# Crystals that contain bromine: elastic constant C44, Young's modulus and elastic constant C13

We calculate the elastic constant C44, Young's modulus and elastic constant C13 of 11 crystals that contain bromine with SevenNet-l3i5+D3(BJ) in SevenNet and collect the values in the table below.

| crystal | C44 (GPa) | Young's modulus (GPa) | C13 (GPa) |
|---|---|---|---|
| TiPbBr6 (P312) | 2.71 | 10.19 | 6 |
| GePbBr6 (P312) | 2.19 | 8.35 | 4 |
| PBr3 (P6_3) | 4.74 | 10.26 | 6 |
| Zn2PBr (P3m1) | 5.34 | 35.20 | 16 |
| Ca2I3Br (P3m1) | 4.37 | 16.71 | 8 |
| RbLiBrCl (R3m) | 14.13 | 18.55 | 17 |
| SnPbBr6 (P312) | 2.24 | 8.50 | 4 |
| HgBr (I4/mmm) | 5.66 | 21.88 | 11 |
| Sr2I3Br (P3m1) | 4.82 | 14.34 | 9 |
| Li3AgBr4 (R-3m) | 10.96 | 36.49 | 24 |
| Sn2I3Br (P3m1) | 3.70 | 13.12 | 8 |

Crystals with a higher elastic constant C13 mostly have a higher Young's modulus as well. RbLiBrCl breaks the pattern relative to Zn2PBr. Its elastic constant C13 is higher (17 GPa against 16 GPa), and still its Young's modulus is lower (18.55 GPa against 35.20 GPa). The Young's modulus peaks at 36.49 GPa for Li3AgBr4 and bottoms out at 8.35 GPa for GePbBr6. We split the table: the 3 crystals that contain lead average 9.01 GPa in Young's modulus, the others 20.82 GPa.